For 8 sheets that contain sulfur, the minimum direct gap and ionisation energy were calculated with rVV10, using Quantum ESPRESSO. The results are gathered in the table below. These calculations start from structures that had been relaxed with PBE+D3(BJ), not with the method used for the values themselves.

| crystal | form | minimum direct gap (eV) | ionisation energy (eV) |
|---|---|---|---|
| WMoS4 | single layer | 1.79 | 5.9 |
| WS2 | single layer | 1.94 | 5.8 |
| HfSeS | 3 layers | 1.59 | 5.8 |
| Sb2S3 | 2 layers | 1.03 | 6.0 |
| PtS2 | 2 layers | 1.21 | 5.7 |
| MoS2 | 4 layers | 1.73 | 5.4 |
| SnS2 | turned 180°, S over S | 1.63 | 6.8 |
| Mo2Se3S | 2 layers | 1.37 | 5.0 |

The minimum direct gap of WS2, 1.94 eV, is the largest in the table, while that of Sb2S3, 1.03 eV, is the smallest. For these crystals the minimum direct gap does not follow the ionisation energy in any clear way.